Calculated maximum atomic spin moment and gap between filled and empty levels for a set of arsenic vacancies in crystals that contain arsenic

Using HSE06 within VASP, we calculated the maximum atomic spin moment and gap between filled and empty levels of 11 arsenic vacancies in crystals that contain arsenic. The results are collected in the table. The crystal structures entering these calculations had been optimized with r2SCAN.

| crystal | crystal structure | defect | max. spin moment of an atom (μB) | gap between filled and empty levels (eV) |
|---|---|---|---|---|
| AlAs | wurtzite | As vacancy, cell of 47 atoms | 0.13 | 0.60 |
| In5As4P | R3m | As vacancy (site 1 of 4), cell of 29 atoms | 0.12 | 0.00 |
| K5SnAs3 | P2_1/c | As vacancy (6-fold site), cell of 35 atoms | 0.11 | 0.50 |
| In6As5P | P3m1 | As vacancy (site 4 of 5), cell of 35 atoms | 0.09 | 0.00 |
| CaBe2As2 | P-3m1 | As vacancy, cell of 44 atoms | 0.07 | 0.06 |
| AlIn4As5 | Cm | As vacancy (site 3 of 5), cell of 29 atoms | 0.07 | 0.00 |
| AlInAs2 | R3m | As vacancy (next to 3 Al and 1 In), cell of 27 atoms | 0.05 | 0.00 |
| Al2In4SbAs5 | Cm | As vacancy (site 4 of 5), cell of 35 atoms | 0.05 | 0.00 |
| Al5As2P3 | I-4m2 | As vacancy, cell of 49 atoms | 0.05 | 0.80 |
| Al2AsP | P-4m2 | As vacancy, cell of 31 atoms | 0.04 | 0.33 |
| Al3SbAs2 | I-4m2 | As vacancy, cell of 29 atoms | 0.04 | 0.32 |

Crystals that contain aluminium, 7 in number, show a mean maximum atomic spin moment of 0.06 μB, whereas the others show a mean of 0.10 μB. No consistent trend connects the maximum atomic spin moment with the gap between filled and empty levels in the present data.